### Crystals of three elements: volume per atom, shear modulus and Debye temperature

We start from a table of 10 crystals of three elements. The columns give the volume per atom, shear modulus and Debye temperature, which were obtained from r2SCAN calculations run in VASP.

```
crystal,volume per atom (Å³),shear modulus (GPa),elastic Debye temperature (K)
RuWO4 (P-42_1m),10.900,105.6,520.0
Si2CO6 (C2),10.283,68.9,730.0
MgTa2O6 (C2/m),12.373,52.2,388.2
ScInN2 (Pmn2_1),15.068,49.2,417.6
Ga2InP3 (I-4m2),21.972,46.7,386.0
SrPd2O6 (P-31m),13.873,33.8,352.5
MgCdS2 (P-3m1),19.142,30.0,327.7
CaMg3H8 (Immm),11.303,26.4,623.1
K5Sr2P3 (I4/mmm),33.591,13.4,247.7
K2PdAs2 (Cmcm),28.275,12.5,193.8
```

Comparing the columns, crystals with a larger volume per atom mostly have a lower shear modulus. An exception appears with ScInN2 and CaMg3H8. Although ScInN2 has the larger volume per atom (15.068 Å³ against 11.303 Å³), its shear modulus of 49.2 GPa is higher than the 26.4 GPa of CaMg3H8. Splitting the table helps here. The 4 crystals that contain oxygen average 65.1 GPa in shear modulus, while the rest average 29.7 GPa.